### Calculated volume per atom and formation energy for crystals of space group Pm that contain phosphorus

For 13 crystals of space group Pm that contain phosphorus, volume per atom and formation energy were calculated with PBEsol in VASP 6.6.1. The table sums up what came out.

| crystal | volume per atom (Å³) | formation energy (eV/atom) |
|---|---|---|
| NbSb2PO10 | 13.932 | -1.7097 |
| Zr4AsP7 | 16.600 | -1.0567 |
| Ca3Ag2AuSb2P | 22.080 | -0.7646 |
| Mn3FeCo4P4 | 10.738 | -0.7051 |
| Li8Ga2Au4AsP | 14.419 | -0.5407 |
| Al3Ga4InP8 | 20.845 | -0.4303 |
| Ga3InAs2P2 | 22.594 | -0.2823 |
| Ga6Sb2AsP3 | 23.164 | -0.2399 |
| GaIn3As3P | 26.069 | -0.2165 |
| Ga5InSb3P3 | 24.923 | -0.1907 |
| AlIn3PN3 | 16.148 | -0.1855 |
| AlIn3SbAsP2 | 26.895 | -0.1707 |
| AlIn7Sb2P6 | 26.812 | -0.1579 |

AlIn3SbAsP2 comes out on top for volume per atom with 26.895 Å³, while Mn3FeCo4P4 sits at the bottom with 10.738 Å³. In most cases a larger volume per atom goes along with a higher formation energy. The trend breaks for Ga3InAs2P2 and AlIn3PN3. With 22.594 Å³ against 16.148 Å³, the volume per atom of Ga3InAs2P2 is larger, while its formation energy of -0.2823 eV/atom is lower than the -0.1855 eV/atom of AlIn3PN3.